Films with (100) faces: density of states near the Fermi level and work function

Listed below are 9 films with (100) faces with their density of states near the Fermi level and work function, as obtained from PW91 calculations in Quantum ESPRESSO 7.5. All structures had been relaxed with PBEsol before these calculations.

```
crystal            crystal structure                     film  DOS within 0.2 eV of the Fermi level (states/eV per atom)  work function (eV)
CsKNF(100)                         –    7 Å, K at the surface                                                      0.911               1.458
TiCd(100)                     P4/nmm                   10.0 Å                                                      0.989               3.647
PtSi(100)                       Pnma                   11.2 Å                                                      0.279               5.011
RuB2(100)                       Pmmn                    7.1 Å                                                      0.288               4.946
Ba3SrLa(100)                       –  11 Å, La at the surface                                                      1.730               2.634
In8Cu3Ag3Sn4(100)                  –  10 Å, Sn at the surface                                                      0.486               4.291
InTlPd6(100)                       –   8 Å, Tl at the surface                                                      0.594               4.620
InPd3(100)                         –   8 Å, In at the surface                                                      0.546               4.679
Ba4Sr(100)                         –  11 Å, Ba at the surface                                                      1.348               2.339
```

Crystals with a higher density of states near the Fermi level tend to have a smaller work function. An exception is Ba3SrLa(100): its density of states near the Fermi level is higher than that of CsKNF(100) (1.730 states/eV per atom against 0.911 states/eV per atom), but its work function is larger (2.634 eV against 1.458 eV). Splitting the table into the 3 crystals that contain indium and the rest gives a mean work function of 4.530 eV for the first group and 3.339 eV for the second.